This table covers 6 point defects in crystals that contain copper. It shows substitution energy, gap between filled and empty levels and change in volume per atom. These were computed with r2SCAN+D3(BJ), using the unnamed plane-wave code.

<table>
<tr><th>crystal</th><th>crystal structure</th><th>defect</th><th>substitution energy (eV)</th><th>gap between filled and empty levels (eV)</th><th>change in volume (%)</th></tr>
<tr><td>CuInS2</td><td>I-42d</td><td>Bi-doped, cell of 32 atoms</td><td>2.43</td><td>0.373</td><td>3.913</td></tr>
<tr><td>YCuO2</td><td>R-3m</td><td>La-doped, cell of 28 atoms</td><td>0.64</td><td>2.903</td><td>2.467</td></tr>
<tr><td>Cu3PSe4</td><td>I-42m</td><td>Sb-doped, cell of 40 atoms</td><td>-0.03</td><td>0.105</td><td>2.030</td></tr>
<tr><td>CuSbS2</td><td>Pnma</td><td>Pd-doped, cell of 32 atoms</td><td>0.96</td><td>0.000</td><td>0.781</td></tr>
<tr><td>Cu2ZnSnSe4</td><td>I-42m</td><td>Re-doped, cell of 40 atoms</td><td>2.28</td><td>0.000</td><td>-1.442</td></tr>
<tr><td>GaInCuAgSe4</td><td>I-4</td><td>Zn-doped, cell of 32 atoms</td><td>0.40</td><td>0.000</td><td>-1.719</td></tr>
</table>

Sort the crystals by change in volume per atom. The gap between filled and empty levels then mostly rises along the list. So a larger change in volume per atom tends to go with a larger gap between filled and empty levels. The tendency does not hold for Bi-doped CuInS2 and La-doped YCuO2. The change in volume per atom is 3.913 % for Bi-doped CuInS2 and 2.467 % for La-doped YCuO2. The gap between filled and empty levels is 0.373 eV for Bi-doped CuInS2 and 2.903 eV for La-doped YCuO2, so smaller for Bi-doped CuInS2. 3 crystals here contain selenium. Their mean gap between filled and empty levels is 0.035 eV. For the others, it is 1.092 eV. The defect energies assume neutral defects. The reference for exchanged atoms is the pure elements.